Below are 10 crystals of space group Pm-3m with their mean nearest-neighbour distance and density of states near the Fermi level. The values come from calculations with r2SCAN, run in VASP 6.6.1.

```
crystal	mean nearest-neighbour distance (Å)	DOS within 0.2 eV of the Fermi level (states/eV per atom)
Cd3SnS4	2.7690	0.138
Hf3TaC4	2.2919	0.161
Hf4BC3	2.3378	0.254
Hf4CN3	2.2706	0.257
Zr4CN3	2.3091	0.286
Ti4CN3	2.1301	0.354
YAg3B	2.4172	0.374
CaP6	2.3168	0.418
Re3SnC	2.2407	0.986
Ta3AlC	2.3130	1.274
```

Ta3AlC has the highest density of states near the Fermi level in the table, 1.274 states/eV per atom. Cd3SnS4 has the lowest density of states near the Fermi level, 0.138 states/eV per atom. The mean nearest-neighbour distance does not follow the density of states near the Fermi level in any clear way. Along Ti4CN3 0.354 states/eV per atom, Zr4CN3 0.286 states/eV per atom, Hf4CN3 0.257 states/eV per atom, one element is replaced by the next one down its group. The density of states near the Fermi level goes down each time.